### Calculated Debye temperatures for crystals that contain scandium

With PBEsol in VASP, the Debye temperatures were calculated for 8 crystals that contain scandium. The results are listed in the table. The mean atomic mass is fixed by the formula. It is not obtained from the calculations.

<table>
<tr><th>crystal</th><th>mean atomic mass (u)</th><th>elastic Debye temperature (K)</th></tr>
<tr><td>ScGaInN3 (P3m1)</td><td>45.25</td><td>589</td></tr>
<tr><td>LuMg3Sc2 (P-3m1)</td><td>56.30</td><td>303</td></tr>
<tr><td>Sc4SbAs3 (Pm-3m)</td><td>65.79</td><td>371</td></tr>
<tr><td>ScIr3 (Cu3Au type)</td><td>155.40</td><td>367</td></tr>
<tr><td>ScSb (rock salt)</td><td>83.36</td><td>293</td></tr>
<tr><td>Sc2AlN3 (Immm)</td><td>26.49</td><td>928</td></tr>
<tr><td>Sc3Zn (Cu3Au type)</td><td>50.06</td><td>368</td></tr>
<tr><td>LaScAl4 (F-43m)</td><td>48.63</td><td>403</td></tr>
</table>

At the top of the range in Debye temperature stands Sc2AlN3, with 928 K. At the bottom stands ScSb, with 293 K. In most cases, a higher Debye temperature goes with a lower mean atomic mass. Exceptions may occur.

Against this tendency, the mean atomic mass of Sc4SbAs3 (65.79 u) is higher than that of LuMg3Sc2 (56.30 u), although Sc4SbAs3 has a higher Debye temperature (371 K against 303 K). Compare ScIr3 and Sc3Zn. Their Debye temperature is close (367 K, 368 K). Their mean atomic mass clearly differs (155.40 u, 50.06 u).